The table lists minimum optical phonon frequency and Grüneisen parameter for 11 crystals of the Cu3Au type. All values were calculated with PET-OMAD-S in UPET 0.3.1.

| crystal | min. optical phonon at Γ (cm⁻¹) | Grüneisen parameter at 300 K |
|---|---|---|
| VZn3 | 155.89 | 1.485 |
| LuAl3 | 151.89 | 2.345 |
| Sc3In | 144.75 | 2.081 |
| TaIr3 | 135.78 | 2.140 |
| HfRh3 | 134.58 | 2.133 |
| ScPt3 | 127.15 | 2.645 |
| AgPt3 | 122.75 | 2.300 |
| AuPt3 | 115.34 | 2.379 |
| Pt3Sn | 92.20 | 2.683 |
| CdAu3 | 71.08 | 2.887 |
| LaBi3 | 64.73 | 2.795 |

The minimum optical phonon frequency and the Grüneisen parameter tend to move in opposite directions. One exception involves LuAl3 and HfRh3. Of the two, LuAl3 has the higher minimum optical phonon frequency, 151.89 cm⁻¹ to 134.58 cm⁻¹. Its Grüneisen parameter, at 2.345, is larger than the 2.133 of HfRh3.